### The change in volume per atom and distance to the site's neighbours of point defects in crystals that contain gallium

The change in volume per atom and distance to the site's neighbours of 14 point defects in crystals that contain gallium were computed with PBEsol. The unnamed code was used for all runs, and the table shows the results.

<table>
<tr><th>crystal</th><th>crystal structure</th><th>defect</th><th>change in volume (%)</th><th>mean distance to neighbours (Å)</th></tr>
<tr><td>LaGa2PtIr</td><td>Cmme</td><td>Ge-doped, cell of 30 atoms</td><td>-0.2</td><td>2.462</td></tr>
<tr><td>Ga7InAs8</td><td>Cm</td><td>Se-doped, cell of 32 atoms</td><td>1.0</td><td>2.590</td></tr>
<tr><td>GaCuSe2</td><td>I-42d</td><td>B-doped, cell of 40 atoms</td><td>-2.5</td><td>2.105</td></tr>
<tr><td>GaAlP2</td><td>R3m</td><td>Cd-doped, cell of 28 atoms</td><td>1.0</td><td>2.511</td></tr>
<tr><td>GaAlN2</td><td>P3m1</td><td>16.7% Ti</td><td>1.3</td><td>1.979</td></tr>
<tr><td>Ga5Pd</td><td>I4/mcm</td><td>Si-doped, cell of 24 atoms</td><td>-0.4</td><td>2.435</td></tr>
<tr><td>GaAgO2</td><td>Pna2_1</td><td>S-doped, cell of 32 atoms</td><td>2.9</td><td>2.268</td></tr>
<tr><td>Ti6Ga2C</td><td>P4/mmm</td><td>Nb-doped, cell of 36 atoms</td><td>0.1</td><td>2.841</td></tr>
<tr><td>Al2Ga4Sb5As</td><td>P3m1</td><td>Bi-doped, cell of 48 atoms</td><td>0.4</td><td>2.696</td></tr>
<tr><td>Th2GaH4</td><td>I4/mcm</td><td>Si-doped, cell of 42 atoms</td><td>-0.5</td><td>3.122</td></tr>
<tr><td>Al4GaAs5</td><td>Cm</td><td>Pb-doped, cell of 50 atoms</td><td>1.7</td><td>2.742</td></tr>
<tr><td>Ga2HgSe4</td><td>I-4</td><td>S-doped, cell of 35 atoms</td><td>-0.6</td><td>2.389</td></tr>
<tr><td>Ta2GaC</td><td>P6_3/mmc</td><td>P-doped, cell of 32 atoms</td><td>2.7</td><td>2.318</td></tr>
<tr><td>AlGa7N8</td><td>P3m1</td><td>4.17% C</td><td>0.4</td><td>1.954</td></tr>
</table>

The change in volume per atom does not follow the distance to the site's neighbours in any clear way here.